What follows are the calculated formation energy, mean nearest-neighbour distance and density of 10 crystals that contain boron. The method was MACE-MPA-0, and the program was MACE.

```
crystal      structure  formation energy (eV/atom)  mean nearest-neighbour distance (Å)  density (g/cm³)
Ca3BN3          P4/mmm                      -1.137                                1.915            2.762
LiBO2            I-42d                      -2.519                                1.618            2.780
Al2B4PN5          C222                      -0.724                                1.721            3.228
Al2InBSb2P2       Pmm2                      -0.023                                2.343            4.292
BSbO4           P3_121                      -1.777                                1.555            4.468
AlGa2BAs4           Pm                      -0.154                                2.311            4.665
LaNiBP          P4/nmm                      -0.738                                2.252            5.939
Ga3In4BN8           Pm                      -0.132                                1.913            6.372
Fe3CoNi2B6        Amm2                      -0.294                                1.959            7.236
HfCoB            P-62m                      -0.670                                2.324           11.700
```

Of all the crystals here, Al2InBSb2P2 has the highest formation energy, at -0.023 eV/atom. LiBO2 has the lowest, at -2.519 eV/atom. Look down the table, and a pattern appears. A larger mean nearest-neighbour distance generally goes with a higher formation energy. The tendency does not hold for LaNiBP and Ga3In4BN8. Of the two, LaNiBP has the larger mean nearest-neighbour distance, at 2.252 Å compared with 1.913 Å. But its formation energy of -0.738 eV/atom is lower than the -0.132 eV/atom of Ga3In4BN8. Ca3BN3 and Al2B4PN5 likewise do not fit. The mean nearest-neighbour distance of Ca3BN3 (1.915 Å) is larger than that of Al2B4PN5 (1.721 Å). The formation energy of Ca3BN3 (-1.137 eV/atom) is nevertheless lower than that of Al2B4PN5 (-0.724 eV/atom). On average, the formation energy is -0.300 eV/atom for the 3 crystals that contain aluminium. For the rest, it is -1.038 eV/atom. Take Ca3BN3 and Ga3In4BN8. Their mean nearest-neighbour distance is almost equal, at 1.915 Å and 1.913 Å. Yet the formation energy is -1.137 eV/atom for one and -0.132 eV/atom for the other.